**Volume per atom and density of states near the Fermi level for a set of crystals that contain zirconium**

The volume per atom and density of states near the Fermi level were calculated for 14 crystals that contain zirconium. The method is r2SCAN+SOC. The program is the unnamed code.

| crystal | structure | volume per atom (Å³) | DOS within 0.2 eV of the Fermi level (states/eV per atom) |
|---|---|---|---|
| ZrSi2 | Cmcm | 16.749 | 0.22 |
| ZrHfTi2Si4 | Pm | 16.021 | 0.25 |
| ZrTiCN | R3m | 11.208 | 0.30 |
| Zr2CN | Pnnm | 12.573 | 0.31 |
| ZrZn4Bi2As2 | P4/mmm | 23.157 | 0.32 |
| ZrTaVN3 | P-6 | 11.040 | 0.36 |
| ZrMoN2 | P-6m2 | 10.949 | 0.36 |
| Zr3O | R-3c | 17.990 | 0.38 |
| ZrMo3N4 | Cmmm | 10.506 | 0.55 |
| ZrVW2N2 | Amm2 | 12.738 | 0.56 |
| ZrW2MoN2 | Amm2 | 13.196 | 0.56 |
| BaNaZr2O6 | P4/mmm | 14.600 | 0.58 |
| ZrV2C | Cmcm | 12.826 | 0.69 |
| Zr3Au | Pm-3n | 20.830 | 0.92 |

The largest value of the density of states near the Fermi level is 0.92 states/eV per atom, for Zr3Au. The smallest is 0.22 states/eV per atom, for ZrSi2. Knowing the volume per atom does not help to predict the density of states near the Fermi level in this set.